Table of distance to the site's neighbours and change in volume per atom for point defects in crystals that contain copper

This table gives calculated values of the distance to the site's neighbours and change in volume per atom for 8 point defects in crystals that contain copper. The calculations were carried out with CHGNet 0.3.0 in the chgnet package.

| crystal | crystal structure | defect | mean distance to neighbours (Å) | change in volume (%) |
|---|---|---|---|---|
| Cu3Ag | P4/mmm | 8.33% Au, −2% biaxial strain in the (001) plane | 2.7247 | 3.2 |
| Li2CuO2 | Immm | 25% F | 2.0729 | 3.7 |
| BaCuO2 | Cmcm | 12.5% N | 1.8770 | 1.0 |
| CuTe2 | Pa-3 | Co-doped, cell of 24 atoms | 2.5983 | −1.5 |
| Sr2CuO3 | Immm | 10% Y | 2.4341 | −1.4 |
| SrGaCu2 | R-3m | 12.5% Cd | 2.6191 | 1.5 |
| SrCuP | P6_3/mmc | Mn-doped, cell of 24 atoms | 2.2856 | 0.5 |
| YCuO2 | R-3m | 25% Cd | 2.1518 | 1.0 |

Among the crystals in the table, Li2CuO2 with 25% F has the largest change in volume per atom, at 3.7 %, and Co-doped CuTe2 the smallest, at −1.5 %. For the crystals listed, the change in volume per atom and the distance to the site's neighbours appear to vary independently of each other.